# Calculated band gaps of crystals of space group P3m1 that contain sulfur

LDA (VWN) calculations in FLEUR MaX-R8.1 give the band gaps of the 10 crystals of space group P3m1 that contain sulfur listed here. The structures were relaxed beforehand with PBEsol. Unlike the other columns, the mean atomic mass comes from the formula alone.

\begin{tabular}{lrr}
\hline
crystal & band gap (eV) & mean atomic mass (u) \\
\hline
Cd2TeS & 0.000 & 96 \\
Hg6Se5S & 0.000 & 136 \\
Hg6SeS5 & 0.000 & 120 \\
MgCdTeS & 0.455 & 74 \\
Zn2HgS3 & 0.537 & 71 \\
Cd6SeS5 & 0.543 & 76 \\
CdPbTeS & 0.568 & 120 \\
Zn3HgSeS3 & 0.686 & 71 \\
Mg2HgS3 & 0.954 & 58 \\
Zn6SeS5 & 1.461 & 53 \\
\hline
\end{tabular}

The series Zn6SeS5 1.461 eV, Cd6SeS5 0.543 eV, Hg6SeS5 0.000 eV replaces one element by the next in its group, and each step lowers the band gap. The band gap mostly falls as the mean atomic mass rises: a higher mean atomic mass tends to mean a smaller band gap. Against this tendency, CdPbTeS has a higher mean atomic mass than MgCdTeS (120 u against 74 u) and yet a larger band gap (0.568 eV against 0.455 eV). Averaged over the 3 crystals that contain zinc, the band gap is 0.895 eV, against 0.360 eV for the others.